Crystals of three elements: computed formation energy, density and mean nearest-neighbour distance

Listed here are the formation energy, density and mean nearest-neighbour distance of 12 crystals of three elements. All values were obtained from SevenNet-0 calculations run in SevenNet.

```
crystal     structure  formation energy (eV/atom)  density (g/cm³)  mean nearest-neighbour distance (Å)
NbSe2F           Amm2                       -1.18            4.032                               2.2737
Cs3NbO8         I-42m                       -1.39            4.210                               1.9388
Mg3HgTe4          R3m                       -0.72            4.636                               2.8227
HfAl8Co4       I4/mmm                       -0.55            5.835                               2.5162
ZrHf3S8         P-42m                       -1.39            5.964                               2.5474
LaCuSn       P6_3/mmc                       -0.61            7.021                               2.8927
ScTiCo4         F-43m                       -0.36            7.100                               2.5186
Nb4C3N          Pm-3m                       -0.65            7.727                               2.2458
CdPb5Te6         C2/m                       -0.41            7.728                               3.1738
Mn5Pd3Pt2        P2/m                       -0.26           10.733                               2.6930
Hf3Ta9In10       C2/m                        0.11           11.875                               2.8748
MnNi2Pt          P2/m                       -0.13           11.903                               2.5649
```

Density and formation energy follow each other loosely: the crystals with a higher density are mostly those with a higher formation energy. A counterexample is given by ZrHf3S8 and Mg3HgTe4. Although ZrHf3S8 has the higher density (5.964 g/cm³ against 4.636 g/cm³), a lower formation energy is obtained for it (-1.39 eV/atom against -0.72 eV/atom). A mean density of 5.323 g/cm³ is obtained for the 3 crystals that contain niobium, compared with 8.088 g/cm³ for the others. The highest density in the table is found for MnNi2Pt (11.903 g/cm³), and the lowest density for NbSe2F (4.032 g/cm³).